Band gaps for crystals of space group Pm-3m: calculated values

The table below gives the band gaps of 10 crystals of space group Pm-3m, as calculated with TASK in GPAW. The calculations were done on structures that had previously been relaxed with r2SCAN. The mean atomic mass is not a result of the calculations but follows directly from the formula.

| crystal | mean atomic mass (u) | band gap (eV) |
|---|---|---|
| Y3InC | 78.7 | 0.0 |
| Sr3SiO | 61.4 | 0.7 |
| Ca3SiO | 32.9 | 0.7 |
| BaMg3O4 | 34.3 | 2.4 |
| Ba3MgO4 | 62.5 | 2.8 |
| Cs3TeF | 109.1 | 4.2 |
| Rb3TeF | 80.6 | 4.8 |
| K3TeF | 52.8 | 5.2 |
| Na3TeF | 43.1 | 5.2 |
| Mg4SeO3 | 28.0 | 5.8 |

When the crystals are compared by mean atomic mass and by band gap, no clear connection between the two is found. The band gap ranges from 0.0 eV for Y3InC to 5.8 eV for Mg4SeO3.